# Calculated density of states near the Fermi level and maximum atomic spin moment for point defects in crystals that contain iron

The table lists density of states near the Fermi level and maximum atomic spin moment for 7 point defects in crystals that contain iron. We compute every value with r2SCAN, running VASP 6.6.1. We don't relax the structures in these runs. That step uses PBEsol, a different method, and happens first.

```
crystal    crystal structure                       defect  DOS within 0.4 eV of the Fermi level (states/eV per atom)  max. spin moment of an atom (μB)
Fe2CoNi               P4/mmm                     12.5% Ga                                                      0.760                              2.80
Fe                       bcc   Nb-doped, cell of 32 atoms                                                      0.669                              2.60
FeHO2                   Pnma                      12.5% N                                                      0.275                              4.14
FeNi3             Cu3Au type   Mg-doped, cell of 32 atoms                                                      0.621                              3.13
YScFe4                 F-43m  Y vacancy, cell of 23 atoms                                                      0.907                              2.44
Fe5Co2Ni3             P4/mmm                       20% Zn                                                      0.670                              2.90
VFeRu2               Heusler                     12.5% Ta                                                      0.516                              3.31
```

Maximum atomic spin moment and density of states near the Fermi level tend to pull in opposite directions here: a larger maximum atomic spin moment usually comes with a lower density of states near the Fermi level. Take Fe2CoNi with 12.5% Ga and Nb-doped Fe. The maximum atomic spin moment of Fe2CoNi with 12.5% Ga is larger, 2.80 μB against 2.60 μB, but its density of states near the Fermi level, 0.760 states/eV per atom, is higher than that of Nb-doped Fe, 0.669 states/eV per atom. The density of states near the Fermi level runs from 0.275 states/eV per atom for FeHO2 with 12.5% N up to 0.907 states/eV per atom for the Y vacancy in YScFe4.